# Calculated values of volume per atom and formation energy for a set of crystals that contain silicon

We ran PBEsol calculations in VASP 6.6.1 for 7 crystals that contain silicon, and the table shows the resulting volume per atom and formation energy.

```
crystal             volume per atom (Å³)  formation energy (eV/atom)
HfNbSi2O8 (I-4)                      9.5                      −2.927
HfTiV2Si8 (Amm2)                    13.8                      −0.502
HfPt7Si8 (Pm)                       15.3                      −0.689
Ti6SiSnB (P-6)                      15.3                      −0.581
Zr6SiSnB (P-6)                      19.2                      −0.602
Sr2Cu2SiGe (Pmm2)                   22.4                      −0.379
Cd4Si3GeAs4P4 (P1)                  22.6                      −0.124
```

As a rule of thumb for this set, the higher the formation energy, the larger the volume per atom, with some exceptions. The trend does not hold for HfTiV2Si8 and Zr6SiSnB. HfTiV2Si8 has a higher formation energy than Zr6SiSnB (−0.502 eV/atom and −0.602 eV/atom). Its volume per atom of 13.8 Å³ is still smaller than the 19.2 Å³ of Zr6SiSnB. At the upper end of the formation energy range is Cd4Si3GeAs4P4, with −0.124 eV/atom. At the lower end is HfNbSi2O8, with −2.927 eV/atom. If you split the table, the 3 crystals that contain hafnium come to a mean formation energy of −1.373 eV/atom, compared with −0.421 eV/atom for the rest.